# Gallium-doped crystals that contain sulfur compared by change in volume per atom and maximum gap near the Fermi level

None of the values in this table are measured. The change in volume per atom and maximum gap near the Fermi level of these 13 gallium-doped crystals that contain sulfur come from PBEsol calculations carried out in VASP.

```json
[
  {"crystal": "CsCSN", "crystal structure": "Pnma", "defect": "Ga-doped, cell of 32 atoms", "change in volume (%)": 2.2, "max. gap near the Fermi level (eV)": 2.25},
  {"crystal": "Li2GePbS4", "crystal structure": "I-42m", "defect": "Ga-doped, cell of 32 atoms", "change in volume (%)": -0.2, "max. gap near the Fermi level (eV)": 2.14},
  {"crystal": "In2S3", "crystal structure": "P6_1", "defect": "Ga-doped, cell of 30 atoms", "change in volume (%)": -1.5, "max. gap near the Fermi level (eV)": 1.66},
  {"crystal": "CdZnS2", "crystal structure": "P-4m2", "defect": "Ga-doped, cell of 32 atoms", "change in volume (%)": 0.0, "max. gap near the Fermi level (eV)": 1.30},
  {"crystal": "Zn3SeS2", "crystal structure": "R3", "defect": "Ga-doped, cell of 24 atoms", "change in volume (%)": 1.6, "max. gap near the Fermi level (eV)": 1.23},
  {"crystal": "Zn2CdS3", "crystal structure": "P3m1", "defect": "Ga-doped, cell of 36 atoms", "change in volume (%)": -0.2, "max. gap near the Fermi level (eV)": 1.09},
  {"crystal": "Zn2Cd2SeS3", "crystal structure": "Cm", "defect": "Ga-doped, cell of 32 atoms", "change in volume (%)": -0.3, "max. gap near the Fermi level (eV)": 0.99},
  {"crystal": "Zn2SeS", "crystal structure": "R3m", "defect": "Ga-doped, cell of 28 atoms", "change in volume (%)": 1.7, "max. gap near the Fermi level (eV)": 0.97},
  {"crystal": "MgCdS2", "crystal structure": "R-3m", "defect": "Ga-doped, cell of 28 atoms", "change in volume (%)": -0.7, "max. gap near the Fermi level (eV)": 0.95},
  {"crystal": "Zn3Cd3Se2S4", "crystal structure": "P3m1", "defect": "Ga-doped, cell of 36 atoms", "change in volume (%)": -0.2, "max. gap near the Fermi level (eV)": 0.89},
  {"crystal": "ZnCu2GeS4", "crystal structure": "I-42m", "defect": "Ga-doped, cell of 40 atoms", "change in volume (%)": 0.0, "max. gap near the Fermi level (eV)": 0.52},
  {"crystal": "Cd2SeS", "crystal structure": "P3m1", "defect": "Ga-doped, cell of 32 atoms", "change in volume (%)": -0.2, "max. gap near the Fermi level (eV)": 0.51},
  {"crystal": "MnS", "crystal structure": "R-3m", "defect": "Ga-doped, cell of 28 atoms", "change in volume (%)": 0.1, "max. gap near the Fermi level (eV)": 0.27}
]
```

If we sort the table by change in volume per atom, Ga-doped CsCSN comes out on top with 2.2 % and Ga-doped In2S3 at the bottom with -1.5 %. For this set of crystals, maximum gap near the Fermi level and change in volume per atom appear to be unrelated.